I calculated the volume per atom and density of 8 crystals that contain oxygen with PBEsol+D3(BJ)+ATM, using GPAW, and the table lists the results. I did not calculate the mean atomic mass: it follows from the formula alone.

| crystal | structure | volume per atom (Å³) | mean atomic mass (u) | density (g/cm³) |
|---|---|---|---|---|
| SnO | P4/nmm | 16.2 | 67.35 | 6.91 |
| SrNbO3 | cubic perovskite | 12.7 | 45.70 | 5.97 |
| CuO | Cccm | 10.6 | 39.77 | 6.23 |
| SrFeO3 | cubic perovskite | 10.8 | 38.29 | 5.90 |
| Ti2O | CdI2 type | 11.7 | 37.24 | 5.31 |
| TiO | Pm-3m | 10.8 | 31.93 | 4.91 |
| TiO | WC type | 9.3 | 31.93 | 5.72 |
| MgO2 | R-3m | 9.9 | 18.77 | 3.15 |

I find the highest density for SnO and the lowest for MgO2, at 6.91 g/cm³ and 3.15 g/cm³ respectively. Where one crystal has a higher density than another, its mean atomic mass is usually higher too. The mean atomic mass of CuO is lower than that of SrNbO3 (39.77 u against 45.70 u), even though CuO has the higher density (6.23 g/cm³ against 5.97 g/cm³). I attribute the lower density of SrNbO3 entirely to volume. Its atoms take up 12.7 Å³ each, while those of CuO take up 10.6 Å³, so SrNbO3 is less dense despite its heavier atoms.